Computed maximum zone-centre phonon frequency without LO shift and lattice parameter a for crystals of space group P2 that contain chlorine

For 11 crystals of space group P2 that contain chlorine, the table gives the maximum zone-centre phonon frequency without LO shift and lattice parameter a, all calculated in UPET at the PET-OMat-S+D3(BJ) level.

| crystal | max. phonon at Γ, no LO shift (cm⁻¹) | a (Å) |
|---|---|---|
| TaAlCl8 | 554.0 | 5.6679 |
| HfTiCl8 | 443.5 | 6.0414 |
| HfVCl8 | 420.9 | 6.0184 |
| TaGaCl8 | 413.8 | 5.6889 |
| ScTaCl8 | 407.7 | 6.1113 |
| TaInCl8 | 403.3 | 5.9261 |
| TaBiCl8 | 395.6 | 6.2394 |
| TaAsCl8 | 392.6 | 6.2015 |
| ZrHfCl8 | 392.4 | 6.1934 |
| TaSbCl8 | 391.3 | 6.2607 |
| HfSnCl8 | 378.5 | 6.1879 |

TaSbCl8 comes out on top for lattice parameter a with 6.2607 Å, while TaAlCl8 sits at the bottom with 5.6679 Å. Crystals with a higher maximum zone-centre phonon frequency without LO shift tend to have a smaller lattice parameter a.

Not every pair fits. The maximum zone-centre phonon frequency without LO shift of TaBiCl8 is higher than that of HfSnCl8 (395.6 cm⁻¹ against 378.5 cm⁻¹), and still the lattice parameter a of TaBiCl8 is larger (6.2394 Å against 6.1879 Å). Here the lattice parameter a rises steadily as one element moves down its group: TaAlCl8 5.6679 Å, TaGaCl8 5.6889 Å, TaInCl8 5.9261 Å.